This memo collects calculated electron affinity, surface energy, ionisation energy and mean nearest-neighbour distance for 18 films with (100) faces that contain arsenic. The calculations were run with PBEsol in GPAW.

```
crystal	crystal structure	film	electron affinity (eV)	surface energy (J/m²)	ionisation energy (eV)	mean nearest-neighbour distance (Å)
In3AsN2(100)	Imm2	7.5 Å	4.430	0.81	5.036	2.19
Ga2BSb2As(100)	Imm2	7.9 Å	4.394	0.48	4.443	2.27
Al2AsP(100)	Pmn2_1	3.9 Å	3.835	0.73	5.857	2.33
Al5As4P(100)	Imm2	6.0 Å	5.174	0.90	5.396	2.41
Zr4As4C(100)	I4/mmm	4.6 Å	3.789	0.69	4.353	2.41
AlGa4As5(100)	Imm2	8.1 Å	4.083	0.72	5.070	2.45
AlGa2As3(100)	Imm2	10.1 Å	4.395	0.74	5.090	2.45
Al2GaAs3(100)	Imm2	6.0 Å	5.056	0.82	5.266	2.45
Ga5SbAs4(100)	Imm2	6.1 Å	4.811	0.69	4.949	2.48
Ga3SbAs2(100)	Imm2	6.2 Å	4.800	0.66	4.884	2.49
Al3BiAs2(100)	I-4m2	10.4 Å	4.510	0.63	4.598	2.50
Ga3Sb2As(100)	Imm2	8.4 Å	4.001	0.57	4.705	2.52
AlIn2As3(100)	Imm2	6.3 Å	4.728	0.67	5.081	2.52
Al2GaSb2As(100)	Imm2	6.4 Å	4.949	0.66	5.018	2.52
Al2InSbAs2(100)	Imm2	6.3 Å	4.928	0.67	4.943	2.53
In3AsP2(100)	I-4m2	6.3 Å	4.662	0.69	5.070	2.55
In3As2P(100)	Imm2	6.4 Å	4.614	0.63	5.009	2.57
BaCdAsF(100)	P4/nmm	13.1 Å	2.594	0.67	3.555	2.63
```

In most cases, a higher ionisation energy goes together with a higher surface energy. Compare In3As2P(100) and Zr4As4C(100): the ionisation energy is higher for In3As2P(100) (5.009 eV as opposed to 4.353 eV), yet the surface energy of In3As2P(100) is lower, at 0.63 J/m² against 0.69 J/m².

At the upper end of the ionisation energy values is Al2AsP(100), with 5.857 eV. At the lower end is BaCdAsF(100), with 3.555 eV. In3AsN2(100) and In3As2P(100) have nearly the same ionisation energy (5.036 eV and 5.009 eV), yet their values of surface energy differ clearly: 0.81 J/m² and 0.63 J/m². The 4 crystals that contain phosphorus have a mean ionisation energy of 5.333 eV. For the others, the mean is 4.785 eV.